Current results on volume per atom and density for crystals with the wurtzite structure

The table below lists the volume per atom and density I have calculated so far for 7 crystals with the wurtzite structure, using PBE in VASP 6.6.1. The column of mean atomic mass is derived from the formula of each crystal rather than calculated.

```
crystal  volume per atom (Å³)  mean atomic mass (u)  density (g/cm³)
IrC                      12.5                 102.1            13.56
GaP                      20.9                  50.3             4.01
AgCl                     27.7                  71.7             4.29
PbS                      33.2                 119.6             5.99
PtTe                     27.2                 161.3             9.86
SnCl                     27.1                  77.1             4.73
CuO                      11.6                  39.8             5.69
```

- On the whole, a higher density is mostly found in the crystals whose mean atomic mass is higher.
- I note an exception in AgCl compared with CuO: its mean atomic mass is higher (71.7 u versus 39.8 u), while its density is lower (4.29 g/cm³ versus 5.69 g/cm³).
- Density is the mean atomic mass divided by the volume per atom. The atoms of AgCl are heavier than those of CuO, but its volume per atom is 27.7 Å³ against 11.6 Å³, and this is why AgCl ends up the less dense of the two.
- Among these results, GaP has the lowest density (4.01 g/cm³) and IrC the highest density (13.56 g/cm³).